Calculations with PBEsol in VASP 6.6.1 gave the lattice parameter a, static permittivity, birefringence and density of 6 crystals of space group P31m that contain sulfur shown in the table.

```
crystal	a (Å)	static relative permittivity	birefringence, extraordinary less ordinary index	density (g/cm³)
Mg6SeS5	7.0280	6.9	0.032	2.309
Mg5ZnS6	6.8993	7.1	0.025	2.390
Mg5CdS6	6.9920	7.1	0.024	2.579
Zn6Se5S	6.8362	9.8	0.023	5.185
MgZn5S6	6.6209	8.5	0.021	3.803
Mg2Zn3CdS6	6.7572	8.4	0.005	3.589
```

- The largest value of birefringence belongs to Mg6SeS5 (0.032), the smallest to Mg2Zn3CdS6 (0.005).
- In most cases, the larger the lattice parameter a, the higher the birefringence.
- Mg5CdS6 and Mg5ZnS6 do not follow this tendency. The lattice parameter a of Mg5CdS6 is larger (6.9920 Å vs. 6.8993 Å), yet its birefringence is lower than that of Mg5ZnS6 (0.024 vs. 0.025).